The change in volume per atom, density of states near the Fermi level and distance to the site's neighbours of 10 nitrogen-doped crystals that contain carbon are given below. Each value is a calculated result. The calculations used r2SCAN in the unnamed code.

| crystal | crystal structure | defect | change in volume (%) | DOS within 0.4 eV of the Fermi level (states/eV per atom) | mean distance to neighbours (Å) |
|---|---|---|---|---|---|
| Mo2C | P-31m | N-doped, cell of 27 atoms | −0.255 | 0.65 | 2.094 |
| ZrHf2C2 | R-3m | N-doped, cell of 35 atoms | −0.575 | 0.46 | 2.304 |
| Ti2AlC | P6_3/mmc | N-doped, cell of 32 atoms | −0.723 | 0.37 | 2.086 |
| Zr5Sn2C3 | R-3m | N-doped, cell of 30 atoms | −0.626 | 0.32 | 2.326 |
| NbSiC2 | P3m1 | N-doped, cell of 32 atoms | −0.685 | 0.28 | 1.932 |
| Hf3Nb2C5 | R-3m | N-doped, cell of 30 atoms | −0.210 | 0.27 | 2.317 |
| Re2C | P6_3/mmc | N-doped, cell of 24 atoms | −0.112 | 0.24 | 2.165 |
| In2CO | P3m1 | N-doped, cell of 36 atoms | −0.139 | 0.16 | 2.187 |
| SnC | P3m1 | N-doped, cell of 24 atoms | 0.144 | 0.12 | 1.545 |
| Si4Ge3C | Cm | N-doped, cell of 32 atoms | 0.600 | 0.12 | 2.146 |

- The density of states near the Fermi level mostly falls as the change in volume per atom grows. A few crystals may break this pattern.
- N-doped Mo2C and N-doped NbSiC2 go against this tendency. N-doped Mo2C has the larger change in volume per atom, −0.255 % against −0.685 %. Yet its density of states near the Fermi level is higher, 0.65 states/eV per atom against 0.28 states/eV per atom.
- Of all crystals here, N-doped Si4Ge3C has the largest change in volume per atom. Its value is 0.600 %. The smallest change in volume per atom is that of N-doped Ti2AlC, at −0.723 %.